## Computed values of Debye temperature and formation energy: crystals that contain cadmium

Values of Debye temperature and formation energy are given for 12 crystals that contain cadmium. All were calculated with PET-OMat-S in UPET.

```
crystal             elastic Debye temperature (K)  formation energy (eV/atom)
Cd3TeSeS (P3m1)                            178.62                       -0.55
Cd5TeSe3S (Pm)                             183.11                       -0.58
Mg2Cd2Te3Se (Pmm2)                         177.86                       -0.73
CaCdPCl (Pmm2)                             279.24                       -1.05
HgCdTe2 (P-4m2)                            145.70                       -0.31
Mg2ZnCd2Ni (F222)                          236.98                       -0.12
ThLa2Cd3Ir3 (Amm2)                         191.73                       -0.57
MgCd4SeS4 (R3m)                            224.64                       -0.79
MgCdHg3Te5 (Imm2)                          147.35                       -0.36
Cd3Ni (Cu3Au type)                         168.44                        0.07
Ti3CdN (Pm-3m)                             456.66                       -0.84
MgZn2CdSe2S2 (P2)                          266.48                       -0.85
```

Crystals with a higher Debye temperature tend to have a lower formation energy. Against the trend, Mg2ZnCd2Ni, although its Debye temperature (236.98 K) is higher than that of Mg2Cd2Te3Se (177.86 K), has a formation energy of -0.12 eV/atom, which is higher than the -0.73 eV/atom of Mg2Cd2Te3Se.